The table lists density of states near the Fermi level, mean nearest-neighbour distance and Fermi velocity for 8 crystals of two elements. All values were calculated with HSE12 in the unnamed plane-wave code.

| crystal | structure | DOS within 0.2 eV of the Fermi level (states/eV per atom) | mean nearest-neighbour distance (Å) | mean Fermi velocity (×10⁵ m/s) |
|---|---|---|---|---|
| TaC | rock salt | 0.236 | 2.222 | 12.70 |
| AuSn | NiAs type | 0.302 | 2.837 | 12.06 |
| NbRh3 | Cu3Au type | 0.310 | 2.714 | 7.52 |
| AgPt | P4/nmm | 0.358 | 2.788 | 9.50 |
| NbS | NiAs type | 0.475 | 2.503 | 7.51 |
| PtRu | P4/nmm | 0.514 | 2.627 | 8.46 |
| TiPd | Pmma | 0.713 | 2.714 | 4.23 |
| PtRh | P4/nmm | 0.829 | 2.660 | 5.70 |

Mean nearest-neighbour distance does not follow density of states near the Fermi level in any clear way here. At the top of the range in mean nearest-neighbour distance stands AuSn with 2.837 Å. At the bottom stands TaC with 2.222 Å.